# Calculated density and volume per atom of crystals of space group R-3m that contain oxygen

For 10 crystals of space group R-3m that contain oxygen, the density and volume per atom were calculated with PET-OMAD-S using UPET. The results are collected in the following table. Unlike the other columns, the mean atomic mass is not obtained from the calculations but from the composition.

```
crystal     mean atomic mass (u)  density (g/cm³)  volume per atom (Å³)
Co4Cu3PtO8                    47             7.99                 9.733
Ba3Nb2O8                      56             5.43                17.084
RbTlO2                        80             8.04                16.620
LaAuO2                        92             8.07                18.917
CoAgO2                        50             7.72                10.687
Mg2Zn3O5                      32             5.63                 9.575
VGaO2                         38             5.91                10.731
KTlO2                         69             7.34                15.577
NaTlO2                        65             7.96                13.526
Sr3P2O8                       35             4.58                12.637
```

A larger volume per atom generally goes together with a higher mean atomic mass in this table. The tendency does not hold for Ba3Nb2O8 and KTlO2. Although the volume per atom of Ba3Nb2O8 is larger (17.084 Å³, compared with 15.577 Å³), its mean atomic mass of 56 u is lower than the 69 u of KTlO2. The volume per atom increases monotonically in the series NaTlO2 13.526 Å³, KTlO2 15.577 Å³, RbTlO2 16.620 Å³, in which one element descends through its group.